### Crystals that contain zirconium: transverse speed of sound, density and volume per atom

The table below lists the transverse speed of sound, density and volume per atom of 20 crystals that contain zirconium. All values were calculated with SevenNet-0 in SevenNet.

| crystal | transverse speed of sound (km/s) | density (g/cm³) | volume per atom (Å³) |
|---|---|---|---|
| MgZrAl2O6 (P4/mmm) | 4.842 | 4.498 | 9.800 |
| YZrB4 (Immm) | 4.542 | 5.579 | 11.081 |
| ZrTi2NbN4 (P4/mmm) | 4.211 | 6.477 | 10.765 |
| Zr2Ti2CrN5 (Immm) | 4.061 | 6.214 | 10.695 |
| Zr4Hf2C3N3 (C2/m) | 3.781 | 8.822 | 12.547 |
| ZrAl2PbO6 (P4/mmm) | 3.705 | 7.070 | 10.532 |
| MgZrCdGeO6 (R3) | 3.631 | 5.681 | 11.592 |
| BaSrZrTiO6 (Pmm2) | 3.613 | 5.409 | 14.122 |
| BaZrN2 (R-3m) | 3.332 | 6.545 | 16.274 |
| ZrZnO3 (R3c) | 3.288 | 5.598 | 12.138 |
| ZrSiO4 (F-43m) | 3.022 | 2.115 | 23.991 |
| ThZr2O6 (P-31m) | 2.997 | 6.442 | 14.619 |
| ZrHfN2 (P4/nmm) | 2.996 | 10.299 | 12.001 |
| CaZr4O8 (R-3m) | 2.546 | 4.364 | 15.599 |
| ZrTiGe2O6 (R3m) | 2.470 | 4.566 | 13.832 |
| ZrPbN2 (R-3m) | 2.380 | 8.898 | 15.229 |
| Zr2MoN3 (P-3m1) | 2.259 | 7.688 | 11.534 |
| Zr5HfAgAu2 (Fmm2) | 1.473 | 9.893 | 21.193 |
| Zr2Sn2Te3SeS4 (Cm) | 1.363 | 4.944 | 28.269 |
| ZrV2 (cubic Laves) | 0.599 | 6.434 | 16.611 |

A larger volume per atom mostly goes with a lower transverse speed of sound in this table, but not in every case. An exception to this tendency is formed by BaZrN2 and Zr2MoN3. The volume per atom of BaZrN2 is larger (16.274 Å³ against 11.534 Å³), yet its transverse speed of sound (3.332 km/s) is higher than that of Zr2MoN3 (2.259 km/s). For MgZrAl2O6, the transverse speed of sound is highest in the table, at 4.842 km/s. For ZrV2, it is lowest, at 0.599 km/s.